## Maximum gap near the Fermi level, change in volume per atom and distance to the site's neighbours of indium-doped crystals

The table lists the maximum gap near the Fermi level, change in volume per atom and distance to the site's neighbours of 8 indium-doped crystals, calculated with PBEsol in VASP.

| crystal | crystal structure | defect | max. gap near the Fermi level (eV) | change in volume (%) | mean distance to neighbours (Å) |
|---|---|---|---|---|---|
| Al2CdSe4 | I4_1/amd | In-doped, cell of 28 atoms | 0.889 | 0.989 | 2.62 |
| MgZnSiO4 | I2_12_12_1 | In-doped, cell of 28 atoms | 2.473 | 3.815 | 2.18 |
| MgZn2O3 | P3m1 | In-doped, cell of 36 atoms | 0.678 | 2.411 | 2.11 |
| ZnTe | zinc blende | In-doped, cell of 32 atoms | 0.990 | 2.504 | 2.89 |
| MgCdO2 | P-4m2 | In-doped, cell of 32 atoms | 0.750 | 2.151 | 2.09 |
| SnO2 | P4_2/mnm | In-doped, cell of 24 atoms | 1.036 | 1.556 | 2.14 |
| Mg5ZnO6 | C2/m | In-doped, cell of 24 atoms | 2.613 | 5.613 | 2.24 |
| CaHgSO | P6_3mc | In-doped, +1.6% biaxial strain in the (0001) plane, cell of 32 atoms | 0.296 | 0.133 | 2.21 |

The largest maximum gap near the Fermi level in the table belongs to In-doped Mg5ZnO6, 2.613 eV, the smallest to In-doped CaHgSO, 0.296 eV. Maximum gap near the Fermi level and change in volume per atom tend to rise together, with a larger maximum gap near the Fermi level mostly paired with a larger change in volume per atom. In-doped Al2CdSe4 and In-doped MgZn2O3 run against this: In-doped Al2CdSe4 has the larger maximum gap near the Fermi level (0.889 eV against 0.678 eV), yet its change in volume per atom is smaller (0.989 % against 2.411 %). Averaged over the 4 crystals that contain zinc, the maximum gap near the Fermi level is 1.688 eV, against 0.743 eV for the others.